## Films that contain sulfur: ionisation energy and electron affinity

Calculations with revPBE in SIESTA gave the ionisation energy and electron affinity listed here for 6 films that contain sulfur. Before these calculations, all structures had been relaxed with PBEsol.

\begin{tabular}{lrrrr}
\hline
crystal & crystal structure & film & ionisation energy (eV) & electron affinity (eV) \\
\hline
CaFeSO(11-20) & P6\_3mc & 9.3 Å & 3.361 & 3.23 \\
Hf2SN2(11-20) & P6\_3/mmc & 3.6 Å & 5.166 & 4.01 \\
CdHgTeS(11-20) & R3m & 6.6 Å & 5.191 & 3.64 \\
Cd3TeSeS(11-20) & P3m1 & 6.5 Å & 5.437 & 3.59 \\
Si5S2O8(10-10) & – & 7 Å, S at the surface & 6.362 & 5.08 \\
Zr2SO3(100) & – & 10 Å, S at the surface & 6.403 & 4.98 \\
\hline
\end{tabular}

Si5S2O8(10-10) has the largest electron affinity, 5.08 eV, while CaFeSO(11-20) has the smallest, 3.23 eV. A higher ionisation energy is, as a rule, accompanied by a larger electron affinity. The tendency does not hold for Cd3TeSeS(11-20) and Hf2SN2(11-20). Although the ionisation energy of Cd3TeSeS(11-20), 5.437 eV, is higher than that of Hf2SN2(11-20), 5.166 eV, its electron affinity of 3.59 eV is smaller than the 4.01 eV of Hf2SN2(11-20). The mean electron affinity is 4.43 eV for the 3 crystals that contain oxygen and 3.75 eV for the others.